### Minimum direct gaps of crystals that contain germanium

The table lists the minimum direct gaps of 17 crystals that contain germanium, calculated with r2SCAN+rVV10 in VASP 6.6.1. The structures used here are those relaxed with PBE. Mean atomic masses are obtained from the formulas, independently of any calculation.

```
crystal      structure  mean atomic mass (u)  minimum direct gap (eV)
LiGeBO4            I-4                  22.1                     5.49
Sc2SiGeO7           Cm                  27.5                     5.08
GeSn3O8          I-42m                  46.4                     1.34
SiGe2             P3m1                  57.8                     0.22
Si4GeSnN8           Pm                  29.7                     3.10
GeO2            rutile                  34.9                     1.83
Ge5SnTe4Se2         Cm                  95.9                     0.71
SiGe3            P-4m2                  61.5                     0.82
SiGe             P-6m2                  50.4                     0.46
Si4Ge             R-3m                  37.0                     1.48
MnGeO3             R-3                  35.1                     1.83
MgGeO3             R-3                  29.0                     4.43
Si7Ge            P-43m                  33.7                     0.57
Si2Ge            P-3m1                  42.9                     1.38
SiGe             I-4m2                  50.4                     0.57
SiGe4             C2/m                  63.7                     0.65
ZrGe3O8           Amm2                  36.4                     2.59
```

The mean atomic mass tends to fall as the minimum direct gap rises. An exception: Si2Ge, with a larger minimum direct gap than Si7Ge (1.38 eV against 0.57 eV), has a mean atomic mass of 42.9 u, which is higher than the 33.7 u of Si7Ge. The 7 crystals that contain oxygen have a mean minimum direct gap of 3.23 eV. The others have a mean of 1.00 eV. In the table, LiGeBO4 has the largest minimum direct gap, at 5.49 eV, and SiGe2 has the smallest minimum direct gap, at 0.22 eV.